We calculated the volume per atom, formation energy and density of 13 crystals that contain zirconium with PBE+D3(BJ), using VASP 6.6.1, and collected the results in the table below. The mean atomic mass needs no calculation of this kind, since the formula fixes it.

```
crystal             volume per atom (Å³)  formation energy (eV/atom)  density (g/cm³)  mean atomic mass (u)
ZrTi3S8 (P2/m)                      18.9                      -1.453            3.593                 40.94
ZrV2Se5S (P3m1)                     20.2                      -0.911            5.666                 68.89
ZrTi4Se10 (P-3m1)                   21.2                      -1.151            5.604                 71.49
Zr3TiSe4S4 (P3m1)                   22.2                      -1.424            4.774                 63.81
Zr2TiTaSe8 (C2/m)                   22.5                      -1.127            6.424                 86.92
ZrHf3Se3S5 (Pm)                     22.6                      -1.556            6.268                 85.33
Zr3Se2S4 (P-3m1)                    22.6                      -1.551            4.569                 62.21
ZrHf2TeS5 (P3m1)                    22.6                      -1.532            6.002                 81.79
Zr3SnSe6S2 (Pm)                     24.2                      -1.131            5.325                 77.53
ZrMoTe4 (Pmn2_1)                    25.9                      -0.448            7.453                116.26
ZrHf3Te4Se2S2 (Cm)                  26.1                      -1.156            7.194                113.26
ZrHf3Te4Se3S (Cm)                   26.4                      -1.115            7.379                117.17
ZrTiI8 (P2)                         38.1                      -1.151            5.025                115.43
```

Broadly speaking, the crystals whose volume per atom is larger are also the ones whose mean atomic mass is higher. One exception is Zr3Se2S4 compared with ZrTi4Se10: Zr3Se2S4 has the larger volume per atom of the two (22.6 Å³ against 21.2 Å³), yet its mean atomic mass is lower (62.21 u against 71.49 u).

Zr3SnSe6S2 is another exception: its volume per atom is larger than that of Zr2TiTaSe8 (24.2 Å³ against 22.5 Å³), yet its mean atomic mass is lower (77.53 u against 86.92 u). The largest volume per atom in the table belongs to ZrTiI8 (38.1 Å³), and the smallest to ZrTi3S8 (18.9 Å³).